Here we report calculated density of states near the Fermi level and outward shift of the neighbours for 10 point defects in crystals that contain vanadium. All values come from PBE calculations run in VASP 6.6.1.

```json
[
  {"crystal": "VAlC2", "crystal structure": "P3m1", "defect": "C vacancy (next to 1 Al and 3 V), cell of 31 atoms", "DOS within 0.4 eV of the Fermi level (states/eV per atom)": 0.280, "mean outward shift of neighbours (Å)": 0.01},
  {"crystal": "VO2", "crystal structure": "P4_2/mnm", "defect": "V vacancy, cell of 23 atoms", "DOS within 0.4 eV of the Fermi level (states/eV per atom)": 0.308, "mean outward shift of neighbours (Å)": 0.12},
  {"crystal": "VB2", "crystal structure": "P6/mmm", "defect": "V vacancy, cell of 23 atoms", "DOS within 0.4 eV of the Fermi level (states/eV per atom)": 0.327, "mean outward shift of neighbours (Å)": -0.03},
  {"crystal": "ScVB4", "crystal structure": "Pmmm", "defect": "B vacancy (site 2 of 2), cell of 23 atoms", "DOS within 0.4 eV of the Fermi level (states/eV per atom)": 0.333, "mean outward shift of neighbours (Å)": 0.12},
  {"crystal": "NbVC2", "crystal structure": "R-3m", "defect": "Nb vacancy, cell of 27 atoms", "DOS within 0.4 eV of the Fermi level (states/eV per atom)": 0.401, "mean outward shift of neighbours (Å)": 0.00},
  {"crystal": "VMnB4", "crystal structure": "Pmmm", "defect": "Mn vacancy, cell of 23 atoms", "DOS within 0.4 eV of the Fermi level (states/eV per atom)": 0.407, "mean outward shift of neighbours (Å)": -0.03},
  {"crystal": "VWMo2Si8", "crystal structure": "I-4m2", "defect": "Si vacancy (next to 3 Mo, 5 Si and 2 W), cell of 23 atoms", "DOS within 0.4 eV of the Fermi level (states/eV per atom)": 0.435, "mean outward shift of neighbours (Å)": -0.01},
  {"crystal": "VMoN2", "crystal structure": "P-3m1", "defect": "N vacancy, cell of 35 atoms", "DOS within 0.4 eV of the Fermi level (states/eV per atom)": 0.488, "mean outward shift of neighbours (Å)": 0.05},
  {"crystal": "ScV4N5", "crystal structure": "P4/mmm", "defect": "N vacancy (3-fold site), cell of 29 atoms", "DOS within 0.4 eV of the Fermi level (states/eV per atom)": 0.631, "mean outward shift of neighbours (Å)": 0.01},
  {"crystal": "V3CN2", "crystal structure": "P-3m1", "defect": "V vacancy (next to 6 N), cell of 23 atoms", "DOS within 0.4 eV of the Fermi level (states/eV per atom)": 0.653, "mean outward shift of neighbours (Å)": 0.03}
]
```

For the V vacancy in VB2 and the B vacancy in ScVB4 the density of states near the Fermi level is nearly the same, 0.327 states/eV per atom and 0.333 states/eV per atom, whereas the outward shift of the neighbours differs clearly: −0.03 Å for the V vacancy in VB2 and 0.12 Å for the B vacancy in ScVB4. We find no clear relation between the density of states near the Fermi level and the outward shift of the neighbours in this table.